This table holds calculated maximum atomic spin moments for 10 crystals of space group P4/mmm that contain germanium. The method is PBEsol, and the program is Quantum ESPRESSO. The mean atomic mass is not a calculated result. It follows from the formula.

```
crystal	max. spin moment of an atom (μB)	mean atomic mass (u)
Fe2Co4GePb	2.80	78.4
Mn6ZnGeC2	1.87	49.2
La2CoGeO6	1.33	50.5
Mn6GeSnC2	0.96	54.5
Co4NiRuGe4	0.64	68.6
Ca2VGeO6	0.63	30.0
HfVGe2	0.60	93.7
Co5Si3Ge2	0.55	52.4
ZnNi6Ge	0.27	61.3
Al4Ni15Ge	0.27	53.0
```

The mean atomic mass does not follow the maximum atomic spin moment in any clear way. For Co4NiRuGe4 and Ca2VGeO6, maximum atomic spin moment is nearly equal (0.64 μB against 0.63 μB), while mean atomic mass differs clearly (68.6 u against 30.0 u).